**Computed band gaps in crystals that contain sulfur**

The band gaps shown below were computed for 7 crystals that contain sulfur using SG4 in VASP 6.6.1. The crystal structures entering these calculations had been relaxed with r2SCAN+D3(BJ) in a prior step. The mean atomic mass simply reflects the formula of each crystal and is not a calculated result.

| crystal | band gap (eV) | mean atomic mass (u) |
|---|---|---|
| H2C4SN (P2_1/c) | 2.872 | 12.02 |
| HfSn2Se2S4 (C2/m) | 0.277 | 78.01 |
| GaInS3 (Cmc2_1) | 1.762 | 56.14 |
| ZrSn2Se2S4 (C2/m) | 0.188 | 68.31 |
| PtSn2Se2S4 (C2/m) | 0.524 | 79.85 |
| Zr2PtS6 (P-31m) | 1.194 | 63.32 |
| H2C7S6 (P-1) | 1.011 | 18.56 |

The largest band gap in the table belongs to H2C4SN (2.872 eV), and the smallest to ZrSn2Se2S4 (0.188 eV). A higher mean atomic mass generally goes along with a smaller band gap in this set. An example of an exception is provided by PtSn2Se2S4 and ZrSn2Se2S4. The mean atomic mass is higher for PtSn2Se2S4 (79.85 u) than for ZrSn2Se2S4 (68.31 u), but the band gap is larger for PtSn2Se2S4, at 0.524 eV against 0.188 eV. If we separate the 3 crystals that contain selenium from the rest, their mean band gap is 0.330 eV, against 1.710 eV for the others.